### Computed distance to the site's neighbours and change in volume per atom across point defects in crystals that contain aluminium

We report the distance to the site's neighbours and change in volume per atom of 12 point defects in crystals that contain aluminium, calculated at the PBEsol level with VASP.

```
crystal,crystal structure,defect,mean distance to neighbours (Å),change in volume (%)
AlNiCu2,P2/m,"25% Au, +3.6% biaxial strain in the (010) plane",2.6202,4.15
Al2Ga3SbAs4,R3m,"Pb-doped, cell of 30 atoms",2.7428,2.73
Al2AsP,P3m1,"Sn-doped, cell of 36 atoms",2.5990,1.25
TiTaAl6,Cmmm,"Zr-doped, cell of 32 atoms",2.8572,1.25
AlN,P6_3/mmc,"C-doped, cell of 48 atoms",1.9963,0.78
Al3NiPt,P3m1,"Mn-doped, cell of 30 atoms",2.6038,0.64
AlBP2,P-4m2,"Hg-doped, cell of 32 atoms",2.4463,0.46
Al4Ag3,I4/mmm,16.7% Au,2.8904,0.16
Al2RhRu,P4/mmm,12.5% Mn,2.6098,0.00
AlFe2BiO6,R3,"Sn-doped, cell of 40 atoms",2.1282,-1.18
MgAl4,P-1,"Zn-doped, cell of 35 atoms",2.8682,-1.22
AlGa5Sb6,C222,8.33% Si,2.4247,-2.44
```

In this table, the change in volume per atom and the distance to the site's neighbours show no clear relation. Among these crystals, AlNiCu2 with 25% Au has the largest change in volume per atom (4.15 %) and AlGa5Sb6 with 8.33% Si the smallest (-2.44 %).